The table lists the band gap, volume per atom and density of 6 crystals of space group R-3m that contain nitrogen, calculated with PBE in Quantum ESPRESSO.

```
crystal    band gap (eV)  volume per atom (Å³)  density (g/cm³)
ZnSiN2               2.2                  8.80              5.7
YSc2In2N5            1.3                 12.71              6.2
Sc4InN5              0.5                 11.78              5.1
Nb2CN                0.0                 11.11              7.9
ZrNb4C2N3            0.0                 11.30              7.8
TaMo3N4              0.0                 10.35             10.5
```

There is a tendency for the band gap to be smaller where the density is higher. ZnSiN2 and Sc4InN5 run against this tendency. ZnSiN2 has the higher density of the two (5.7 g/cm³ against 5.1 g/cm³), yet its band gap is larger (2.2 eV against 0.5 eV).

Calculated band gaps at the PBE level are usually smaller than measured band gaps.